We calculated the lattice parameter a and density of states near the Fermi level of 6 crystals of space group Pm-3m with HSE06, using VASP. The table collects the results. Mean atomic mass is given for reference. It is determined by the formula, not computed.

```
crystal	a (Å)	DOS within 0.2 eV of the Fermi level (states/eV per atom)	mean atomic mass (u)
Ta3WC4	4.4200	0.281	97
Cd3SnO	4.6724	0.295	94
Ta3MoC4	4.4199	0.309	86
ZrTa3C4	4.4986	0.221	85
TiTa3C4	4.4151	0.219	80
Zn3SnO	4.3023	0.270	66
```

The lattice parameter a ranges from 4.3023 Å for Zn3SnO up to 4.6724 Å for Cd3SnO. Crystals with a higher mean atomic mass mostly have a larger lattice parameter a too. Ta3WC4 and Cd3SnO go against this. Ta3WC4 has the higher mean atomic mass, 97 u to 94 u, while its lattice parameter a of 4.4200 Å is smaller than the 4.6724 Å of Cd3SnO.